### Calculated density of states near the Fermi level and work function of films with (001) faces that contain nickel

We calculated the density of states near the Fermi level and work function of 14 films with (001) faces that contain nickel with r2SCAN, using VASP, and the results are given below. The structures had been relaxed beforehand with PBEsol.

```
crystal        crystal structure                     film  DOS within 0.2 eV of the Fermi level (states/eV per atom)  work function (eV)
LaMg2Ni(001)                Cmcm                    8.2 Å                                                      0.631                 3.2
TiNi2Si3(001)                  –   8 Å, Ti at the surface                                                      0.636                 4.4
Ni(001)                      fcc                   12.1 Å                                                      1.264                 5.0
Co3Ni2(001)                 C2/m                   11.6 Å                                                      0.885                 4.4
ZrNi(001)                   Cmcm                    6.0 Å                                                      0.970                 3.9
NiPd3(001)                  C2/c                    4.4 Å                                                      0.782                 5.1
NiCu4Au2(001)                  –   8 Å, Au at the surface                                                      0.366                 5.0
NiRuGe2(001)              P2_1/m                   12.6 Å                                                      0.367                 4.6
NiPdSi2(001)              P2_1/m                   11.7 Å                                                      0.383                 4.6
NiPd(001)                   C2/m                    8.6 Å                                                      0.853                 4.7
NiCu6(001)                  C2/m                    7.5 Å                                                      0.407                 4.5
HfNi3Si4(001)                  –  11 Å, Hf at the surface                                                      0.353                 4.3
Co3Ni2Pt(001)                  –  10 Å, Co at the surface                                                      0.903                 4.6
CoNi4(001)                  C2/m                   10.5 Å                                                      1.212                 4.6
```

In this set, the work function did not follow the density of states near the Fermi level in any recognisable pattern.